This exercise uses calculated data for 7 crystals that contain nitrogen. The table gives volume per atom and density, obtained with BLYP in Quantum ESPRESSO. Note on the mass column: it comes from the formula alone, not from the calculations.

```
crystal          volume per atom (Å³)  density (g/cm³)  mean atomic mass (u)
Li3N (P6/mmm)                  11.176            1.294                   8.7
ScN (rock salt)                11.803            4.148                  29.5
YSc2N3 (I4/mmm)                13.064            4.678                  36.8
La2PN (P4/mmm)                 24.690            5.427                  80.7
La2AsN (P4/mmm)                25.904            5.877                  91.7
Nb2CN (Pmm2)                   11.669            7.536                  53.0
ZrHf4N5 (R-3m)                 12.214           11.899                  87.5
```

A tendency appears when we sort by the volume per atom. As the volume per atom becomes larger, the mean atomic mass mostly becomes higher. An example against the trend is ScN compared with Nb2CN. With 11.803 Å³ against 11.669 Å³, ScN has the larger volume per atom. Its mean atomic mass, however, is lower: 29.5 u against 53.0 u. Look at the column for the volume per atom. Its largest entry, 25.904 Å³, is that of La2AsN. Its smallest entry, 11.176 Å³, is that of Li3N.